For 6 films with (010) faces we calculated the work function and density of states near the Fermi level with PBEsol in GPAW 26.7.0, and the results are gathered in the table below. The geometries were taken from an earlier relaxation with PBE.

```
crystal         crystal structure    film  work function (eV)  DOS within 0.2 eV of the Fermi level (states/eV per atom)
PdPtGe2(010)               Pmn2_1  17.4 Å               4.724                                                        0.4
TiVSi4(010)                  Amm2   7.0 Å               4.587                                                        0.5
HfTa2V2C5(010)               Imm2   8.8 Å               3.949                                                        0.4
Fe3Co(010)                   Cmmm   4.0 Å               3.876                                                        1.0
ZrTiGe2(010)                 Amm2   7.7 Å               3.800                                                        0.8
ZrSi(010)                    Cmcm  19.9 Å               3.296                                                        0.6
```

The work function ranges from 3.296 eV for ZrSi(010) up to 4.724 eV for PdPtGe2(010). Sorting the table by density of states near the Fermi level shows the work function mostly falling, so crystals with a higher density of states near the Fermi level usually have a smaller work function. The tendency does not hold for Fe3Co(010) and ZrSi(010). Although the density of states near the Fermi level of Fe3Co(010) is higher (1.0 states/eV per atom against 0.6 states/eV per atom), its work function is larger than that of ZrSi(010) (3.876 eV against 3.296 eV).